Calculated minimum direct gap and volume per atom for crystals that contain selenium

The following 17 crystals that contain selenium were calculated with revPBE in SIESTA. The table gives their minimum direct gap and volume per atom.

| crystal | structure | minimum direct gap (eV) | volume per atom (Å³) |
|---|---|---|---|
| BeSe | wurtzite | 4.3 | 17.71 |
| ZnBeSe2 | P3m1 | 2.2 | 21.44 |
| NbTl3Se4 | I-43m | 2.2 | 34.14 |
| YHSe | P-6m2 | 2.0 | 17.18 |
| CaCdSeS | Pmm2 | 1.9 | 31.71 |
| VTl3Se4 | I-43m | 1.6 | 32.45 |
| Mg3Cd2Te3Se2 | Cm | 1.4 | 33.08 |
| CdSnSeS | Pmm2 | 1.2 | 33.56 |
| Zn2SeS | P-6m2 | 1.0 | 18.43 |
| Pb2SeS | Pmm2 | 0.7 | 30.07 |
| Pb3TeSeS | Imm2 | 0.6 | 31.90 |
| Cd4TeSeS2 | Cm | 0.6 | 29.69 |
| BeCd2HgSe4 | Pm | 0.6 | 27.17 |
| Zn3Cd2TeSe4 | Imm2 | 0.5 | 28.78 |
| In4TeSe2S | Cm | 0.3 | 31.34 |
| Ge3TeSeS | Imm2 | 0.2 | 25.49 |
| Cd5Te2Se2S | R3m | 0.2 | 32.01 |

No consistent trend links the minimum direct gap to the volume per atom across these crystals. Splitting the table, the 3 crystals that contain beryllium give a mean minimum direct gap of 2.4 eV and the others a mean of 1.0 eV.